### Computed values for point defects in crystals that contain selenium: defect formation energy and gap between filled and empty levels

The following data cover 8 point defects in crystals that contain selenium. Their defect formation energy and gap between filled and empty levels were calculated with PBE+D3(BJ), using VASP.

```
crystal     crystal structure                                                                  defect  defect formation energy (eV)  gap between filled and empty levels (eV)
HfSeS                    P3m1  Se vacancy, +1.5% biaxial strain in the (0001) plane, cell of 26 atoms                           3.5                                      0.00
SnSeS                   P-3m1                                       Sn interstitial, cell of 25 atoms                           0.4                                      0.00
ZrSn2Se2S4               P3m1                       S-on-Se antisite (next to 3 Sn), cell of 36 atoms                          −0.3                                      0.51
W2Mo2TeSe7               P3m1                               W vacancy (site 2 of 2), cell of 35 atoms                           4.8                                      0.00
Ga2TeSe                  P3m1                              Te vacancy (site 2 of 2), cell of 31 atoms                           2.3                                      0.00
WMo3Se5S3                P3m1                        S-on-Se antisite (site 5 of 5), cell of 36 atoms                          −0.5                                      0.44
TiSnSeS3                 P3m1                                     Sn-on-Se antisite, cell of 24 atoms                           1.6                                      0.00
Ga3InTeSe3                 P1                              Se vacancy (site 6 of 6), cell of 31 atoms                           2.1                                      0.30
```

There is a general tendency for a larger gap between filled and empty levels to be accompanied by a lower defect formation energy. Compare the Se vacancy in Ga3InTeSe3 with the Sn interstitial in SnSeS: the gap between filled and empty levels is 0.30 eV for the Se vacancy in Ga3InTeSe3 and 0.00 eV for the Sn interstitial in SnSeS, so larger for the Se vacancy in Ga3InTeSe3, whereas the defect formation energy of the Se vacancy in Ga3InTeSe3, 2.1 eV, is higher than that of the Sn interstitial in SnSeS, 0.4 eV. The defects are neutral, and their energies are for atoms exchanged with the pure elements.